## The heat capacity at 300 K, mean nearest-neighbour distance and transverse speed of sound of crystals that contain selenium

For 10 crystals that contain selenium, we calculated the heat capacity at 300 K, mean nearest-neighbour distance and transverse speed of sound with PET-OMAD-S in UPET 0.3.1, and the results are listed in the table.

| crystal | isobaric heat capacity at 300 K (J/(K·mol of atoms)) | mean nearest-neighbour distance (Å) | transverse speed of sound (km/s) |
|---|---|---|---|
| TiSiSe (P4/nmm) | 22.51 | 2.5675 | 3.79 |
| La2SeO2 (P-3m1) | 23.18 | 2.5415 | 2.44 |
| ZnCdSeS (P3m1) | 23.56 | 2.4411 | 2.05 |
| ZnCd3Se4 (Cm) | 24.04 | 2.5395 | 1.72 |
| CdSe (NiAs type) | 25.34 | 2.8296 | 1.32 |
| NaLiSe (half-Heusler) | 23.86 | 2.7851 | 2.00 |
| Zn2SeO (P-4m2) | 22.49 | 2.1288 | 2.26 |
| Zn2SeS (P3m1) | 23.25 | 2.3513 | 2.55 |
| Zn3HgSe4 (P-43m) | 23.94 | 2.4740 | 1.97 |
| ZnCd2Te2Se (P3m1) | 24.33 | 2.6457 | 1.67 |

Of all the crystals listed, TiSiSe has the highest transverse speed of sound (3.79 km/s) and CdSe the lowest (1.32 km/s). Compare transverse speed of sound and heat capacity at 300 K and you find that the higher the transverse speed of sound, the lower the heat capacity at 300 K, in most but not all cases. The tendency does not hold everywhere. Take Zn2SeS and Zn2SeO: Zn2SeS has the higher transverse speed of sound, 2.55 km/s against 2.26 km/s, but its heat capacity at 300 K of 23.25 J/(K·mol of atoms) is higher than the 22.49 J/(K·mol of atoms) of Zn2SeO. Among the crystals that contain cadmium, of which there are 4, the transverse speed of sound averages 1.69 km/s. The rest of the table averages 2.50 km/s.